The table holds calculated degree of spin polarisation near the Fermi level and net spin moment per atom for 6 crystals of three elements. The method was r2SCAN, and the program was the unnamed code. The structures used here come from an earlier relaxation with PBE.

```json
[
  {"crystal": "MgCoAu", "structure": "Amm2", "degree of spin polarisation (%)": 33.7, "net moment per atom (μB)": 0.614},
  {"crystal": "RuPbO3", "structure": "cubic perovskite", "degree of spin polarisation (%)": 61.1, "net moment per atom (μB)": 0.448},
  {"crystal": "Mn3NiTe4", "structure": "C2/m", "degree of spin polarisation (%)": 68.2, "net moment per atom (μB)": 0.385},
  {"crystal": "Mn3CrTe4", "structure": "C2/m", "degree of spin polarisation (%)": 99.9, "net moment per atom (μB)": 0.125},
  {"crystal": "CeGd3O4", "structure": "Amm2", "degree of spin polarisation (%)": 61.7, "net moment per atom (μB)": 3.182},
  {"crystal": "Cr2NiTe4", "structure": "C2/m", "degree of spin polarisation (%)": 20.9, "net moment per atom (μB)": 1.021}
]
```

Of all the crystals, CeGd3O4 has the largest net spin moment per atom. It is 3.182 μB. At the other end stands Mn3CrTe4, with 0.125 μB. The net spin moment per atom and the degree of spin polarisation near the Fermi level mostly move in opposite ways. A crystal with a larger net spin moment per atom usually has a lower degree of spin polarisation near the Fermi level. Not every pair follows the trend. Take CeGd3O4 and MgCoAu, with a net spin moment per atom of 3.182 μB and 0.614 μB. The degree of spin polarisation near the Fermi level values are 61.7 % and 33.7 %. So the degree of spin polarisation near the Fermi level of CeGd3O4 is higher, against the trend.